The table below covers 6 point defects in crystals that contain tin. Its columns give the substitution energy and distance to the site's neighbours. None of these values was measured. They come from SevenNet-0 calculations in SevenNet.

```
crystal    crystal structure                      defect  substitution energy (eV)  mean distance to neighbours (Å)
CdSnO3                  Pnma  Cu-doped, cell of 40 atoms                     1.884                            2.638
SrSnF4                  R-3m   O-doped, cell of 24 atoms                     1.591                            2.371
Zn2SiSnO6                 R3  Cu-doped, cell of 40 atoms                     2.285                            2.193
HfSnO4                Pmn2_1  In-doped, cell of 24 atoms                     1.555                            2.176
Sn3N4                 P6_3/m   O-doped, cell of 28 atoms                    −2.773                            2.132
Ge3Sn3N8                  R3   O-doped, cell of 28 atoms                    −2.845                            2.067
```

Crystals with a higher substitution energy tend to have a larger distance to the site's neighbours as well. Compare Cu-doped Zn2SiSnO6 with Cu-doped CdSnO3. The substitution energy is 2.285 eV for Cu-doped Zn2SiSnO6 and 1.884 eV for Cu-doped CdSnO3. By the tendency, you would expect the opposite of what we find: the distance to the site's neighbours of Cu-doped Zn2SiSnO6 is smaller, 2.193 Å against 2.638 Å. The 3 crystals that contain oxygen have a mean substitution energy of 1.908 eV. For the others the mean is −1.342 eV. Each defect is neutral. Its energy is counted for atoms exchanged with the pure elements.